### On the transverse speed of sound, Poisson's ratio, Young's modulus and Grüneisen parameter of crystals that contain magnesium

This table collects calculated values of transverse speed of sound, Poisson's ratio, Young's modulus and Grüneisen parameter for 9 crystals that contain magnesium. The calculations used PET-OMAD-S as implemented in UPET 0.3.1.

```
crystal,transverse speed of sound (km/s),Poisson's ratio,Young's modulus (GPa),Grüneisen parameter at 300 K
MgTi3B8 (P6/mmm),7.298,0.11,483.34,1.4
BaMg2P2 (P-3m1),3.328,0.22,90.49,1.4
CaMgSi2O6 (R-3),5.235,0.24,218.79,2.0
Mg2SnS3 (P-3m1),3.325,0.25,103.36,1.8
Ca2MgPd2 (Immm),2.327,0.30,67.50,1.4
Mg6SbAs3 (Cm),2.239,0.33,49.27,1.8
Mg3ZnTe4 (P-43m),1.758,0.34,35.02,0.5
Mg3ZnO4 (Cm),3.417,0.35,111.28,0.5
MgCdTe2 (Cm),1.573,0.36,32.28,0.4
```

Crystals with a higher Poisson's ratio tend to have a lower transverse speed of sound. One exception is Mg3ZnO4. Its Poisson's ratio of 0.35 exceeds the 0.30 of Ca2MgPd2, but its transverse speed of sound (3.417 km/s) is higher than that of Ca2MgPd2 (2.327 km/s). Of all crystals in the table, MgCdTe2 has the highest Poisson's ratio, at 0.36. The lowest Poisson's ratio belongs to MgTi3B8, at 0.11.